Crystals of four elements: band gap and Poisson's ratio

Below are 13 crystals of four elements. We calculated their band gap and Poisson's ratio with SOGGA, using VASP.

```
crystal                band gap (eV)  Poisson's ratio
NaGa2AgSe4 (I-4)                0.97           0.3938
InAgTeSe (I2_12_12_1)           0.00           0.3739
Mg2GaAgSe4 (I-42m)              1.35           0.3697
Mg2AlCuSe4 (I-42m)              1.38           0.3585
MgZn2SeS2 (I-4m2)               1.95           0.3352
In4SeC2S (I-4)                  0.51           0.3148
Zr2SiGeO8 (I-4m2)               4.70           0.3119
Hf2SiGeO8 (I-4m2)               4.85           0.3076
CuAgSi4P6 (Cm)                  0.00           0.3040
Zn2BeSeS2 (I-4m2)               2.35           0.2989
Al4SeC2S (I-4)                  1.25           0.2674
Ti2Co3PtIr2 (C2/m)              0.00           0.2567
YSc2InN4 (P4/mmm)               0.39           0.2200
```

Of all crystals in the table, NaGa2AgSe4 has the highest Poisson's ratio (0.3938). YSc2InN4 has the lowest Poisson's ratio (0.2200). Plot Poisson's ratio against band gap for these crystals. The points show no clear pattern. The mean Poisson's ratio is 0.3604 for the 4 crystals that contain silver. It is 0.2968 for the remaining crystals.